**Minimum direct gap, density and formation energy of crystals that contain sulfur**

For 8 crystals that contain sulfur, the table reports the minimum direct gap, density and formation energy. These are calculated values: Quantum ESPRESSO was used with vdW-DF3-opt2 throughout. The mean atomic mass depends only on the formula and is listed for reference, not as a calculated result.

| crystal | structure | minimum direct gap (eV) | mean atomic mass (u) | density (g/cm³) | formation energy (eV/atom) |
|---|---|---|---|---|---|
| KGaS2 | I-42d | 2.37 | 43.24 | 2.91 | -1.120 |
| NaGaS2 | I-42d | 2.44 | 39.21 | 2.88 | -1.047 |
| LiGaSeS | I2_12_12_1 | 2.40 | 46.92 | 3.63 | -1.015 |
| Zn2BeS3 | Imm2 | 2.79 | 39.33 | 3.71 | -1.009 |
| Li2CdSnS4 | I-42m | 1.74 | 46.66 | 3.46 | -0.969 |
| LiInSeS | I2_12_12_1 | 1.76 | 58.20 | 3.98 | -0.955 |
| Zn2HgS3 | Imm2 | 0.80 | 71.25 | 5.52 | -0.675 |
| AgGaS2 | I-42d | 0.84 | 60.43 | 4.66 | -0.584 |

The highest density in the table belongs to Zn2HgS3, at 5.52 g/cm³. The lowest belongs to NaGaS2, at 2.88 g/cm³. In most cases, a crystal whose density is higher also has a formation energy that is higher, although there are exceptions. Compare KGaS2 with NaGaS2. Although KGaS2 has the higher density (2.91 g/cm³, against 2.88 g/cm³ for NaGaS2), its formation energy of -1.120 eV/atom is lower than the -1.047 eV/atom of NaGaS2.